Data on maximum atomic spin moments for crystals that contain iron

The table lists the maximum atomic spin moments of 11 crystals that contain iron, calculated with LAK in VASP. Before the calculations, each crystal structure was relaxed with PBE. Mean atomic masses follow from the composition and are not outputs of the calculations.

```
crystal     structure  max. spin moment of an atom (μB)  mean atomic mass (u)
Ta2MnFe        P4/mmm                             1.684                   118
Fe5SiB2        I4/mcm                             2.654                    41
Fe14CoPd        Pm-3m                             2.889                    59
Fe5Co3           Cmmm                             2.897                    57
FeBC           P6_3mc                             3.014                    26
Fe5Ni3           Cmmm                             3.035                    57
Fe6Co4NiPd     I4/mmm                             3.179                    61
Fe4Co3Pt         Cmmm                             3.189                    74
Mn3Fe5Pt2        R-3m                             3.343                    83
CaNbFePbO6      F-43m                             4.180                    49
MnFePd9Pt        P3m1                             4.196                   105
```

No consistent trend connects the maximum atomic spin moment with the mean atomic mass here. MnFePd9Pt has the largest maximum atomic spin moment in the table at 4.196 μB, while Ta2MnFe has the smallest at 1.684 μB. The 3 crystals that contain platinum have a mean maximum atomic spin moment of 3.576 μB, the others one of 2.942 μB.